Results for crystals that contain barium: minimum direct gap and effective electron mass

Here we collect 12 crystals that contain barium and their minimum direct gap and effective electron mass. Every value was calculated with HSE06, using VASP 6.6.1.

<table>
<tr><th>crystal</th><th>minimum direct gap (eV)</th><th>electron mass (mₑ)</th></tr>
<tr><td>Ba4BiPS (I4mm)</td><td>1.083</td><td>0.2</td></tr>
<tr><td>BaSiO3 (cubic perovskite)</td><td>3.308</td><td>0.3</td></tr>
<tr><td>BaSe (CsCl type)</td><td>2.309</td><td>0.3</td></tr>
<tr><td>Ba2BiSbO6 (R-3)</td><td>4.003</td><td>0.3</td></tr>
<tr><td>Ba2TiPbO6 (Fm-3m)</td><td>3.133</td><td>0.4</td></tr>
<tr><td>Ba2BiPO6 (Fm-3m)</td><td>4.529</td><td>0.4</td></tr>
<tr><td>Ba2Al3InO8 (P3)</td><td>4.713</td><td>0.5</td></tr>
<tr><td>Ba3Zr2HfO9 (P-3m1)</td><td>5.102</td><td>0.5</td></tr>
<tr><td>Ba2TaBiO6 (C2/m)</td><td>3.598</td><td>0.5</td></tr>
<tr><td>Ba2YTaO6 (C2/m)</td><td>5.092</td><td>0.6</td></tr>
<tr><td>Ba2TaAsO6 (Fm-3m)</td><td>3.338</td><td>0.7</td></tr>
<tr><td>Ba2TaAlO6 (Fm-3m)</td><td>5.192</td><td>0.8</td></tr>
</table>

The minimum direct gap ranges from 1.083 eV for Ba4BiPS up to 5.192 eV for Ba2TaAlO6. On the whole, the minimum direct gap and the effective electron mass go up together: a larger minimum direct gap tends to come with a larger effective electron mass.

Ba2BiPO6 and Ba2TaAsO6 go the other way. Although the minimum direct gap of Ba2BiPO6 (4.529 eV) is larger than that of Ba2TaAsO6 (3.338 eV), the effective electron mass of Ba2BiPO6 (0.4 mₑ) is smaller than that of Ba2TaAsO6 (0.7 mₑ). Likewise, Ba2BiSbO6 has the larger minimum direct gap when set against Ba2TiPbO6 (4.003 eV and 3.133 eV), yet its effective electron mass is smaller, with 0.3 mₑ for Ba2BiSbO6 and 0.4 mₑ for Ba2TiPbO6. With a minimum direct gap of 5.102 eV for Ba3Zr2HfO9 and 5.192 eV for Ba2TaAlO6, the two are almost equal there, yet the effective electron mass is 0.5 mₑ against 0.8 mₑ.

Keep in mind that these calculations say nothing about whether every crystal here can be made. Some are known only on paper.